Calculations with PBE in VASP were carried out for 8 crystals that contain silicon. The table gives the resulting minimum optical phonon frequency and Young's modulus.

\begin{tabular}{lrrr}
\hline
crystal & structure & min. optical phonon at Γ (cm⁻¹) & Young's modulus (GPa) \\
\hline
Si3Ge3N8 & R3 & 172.08 & 308.7 \\
Rb2SiF6 & Fm-3m & 56.21 & 20.8 \\
Ag6MoSiO8 & R3 & 41.59 & 30.4 \\
Pt2SiGe & P4/mmm & -61.28 & 43.7 \\
Nb2SiN & P4/mmm & -166.03 & 243.8 \\
Si3Sn & Fmm2 & 94.42 & 92.1 \\
Si3Sb4 & I-43d & 38.37 & 18.1 \\
HfSi2SnO8 & Pmmm & -257.91 & 279.0 \\
\hline
\end{tabular}

The minimum optical phonon frequency ranges from −257.91 cm⁻¹ for HfSi2SnO8 to 172.08 cm⁻¹ for Si3Ge3N8. The minimum optical phonon frequency and the Young's modulus do not appear to be related in any clear way here.

Where a phonon frequency appears with a minus sign in the table, it represents an imaginary mode. The structure in question is therefore not stable in this arrangement.